Exercise: comparing band gap, mean nearest-neighbour distance and shear modulus across crystals of space group F-43m

Let us work through a set of 10 crystals of space group F-43m. Their band gap, mean nearest-neighbour distance and shear modulus were calculated with tblite at the GFN1-xTB level and are listed below.

| crystal | band gap (eV) | mean nearest-neighbour distance (Å) | shear modulus (GPa) |
|---|---|---|---|
| NaLiAg6I8 | 2.9 | 2.82 | 7.85 |
| Zr4CuAuSe8 | 0.0 | 2.58 | 18.16 |
| LiZr4CuS8 | 0.0 | 2.41 | 21.37 |
| ZrSi4GeN8 | 2.0 | 1.93 | 97.18 |
| HfSi4GeN8 | 1.8 | 1.93 | 104.55 |
| Si7PbC8 | 1.8 | 1.95 | 121.52 |
| Si7SnC8 | 1.9 | 1.94 | 126.74 |
| TiSi4GeN8 | 1.6 | 1.91 | 131.48 |
| Si4GePbN8 | 2.0 | 1.94 | 133.91 |
| Si5PbN8 | 2.8 | 1.90 | 136.71 |

In most rows, the shear modulus is lower when the mean nearest-neighbour distance is larger. This is a tendency rather than a strict rule. Compare Si7PbC8 and ZrSi4GeN8. Si7PbC8 has the larger mean nearest-neighbour distance, 1.95 Å against 1.93 Å. But its shear modulus, 121.52 GPa, is higher than the 97.18 GPa of ZrSi4GeN8. Of all the crystals listed, NaLiAg6I8 has the largest mean nearest-neighbour distance, 2.82 Å, while Si5PbN8 has the smallest, 1.90 Å. These calculations say nothing about whether each crystal can be made, and a few exist only on paper.